I ran PET-MAD-S 1.6 calculations in UPET for 14 single layers, and the table gives the resulting in-plane Young's modulus and mean nearest-neighbour distance.

| crystal | in-plane Young's modulus (N/m) | mean nearest-neighbour distance (Å) |
|---|---|---|
| AlGa5Se6 | 73.41 | 2.45 |
| AlSe | 76.17 | 2.45 |
| ZnCdCl4 | 32.53 | 2.51 |
| InTe | 41.45 | 2.82 |
| B4P3N | 170.97 | 1.64 |
| ZnCl2 | 37.22 | 2.46 |
| Ta2Te2C | 111.22 | 2.49 |
| ZnCdI4 | 25.52 | 2.89 |
| BAs | 120.94 | 1.94 |
| PbS | 47.94 | 2.66 |
| BP | 142.46 | 1.84 |
| CdF2 | 38.13 | 2.25 |
| Ta2CS2 | 183.93 | 2.34 |
| WMoSe4 | 93.51 | 2.53 |

At the upper end of the in-plane Young's modulus values is Ta2CS2 with 183.93 N/m. At the lower end is ZnCdI4 with 25.52 N/m. There is a general tendency for the mean nearest-neighbour distance to be smaller in crystals whose in-plane Young's modulus is higher, with some departures. An exception is Ta2Te2C: its in-plane Young's modulus (111.22 N/m) is higher than that of CdF2 (38.13 N/m), yet its mean nearest-neighbour distance (2.49 Å) is larger than that of CdF2 (2.25 Å). For the 3 crystals that contain boron, the in-plane Young's modulus averages 144.79 N/m. The remaining crystals average 69.18 N/m.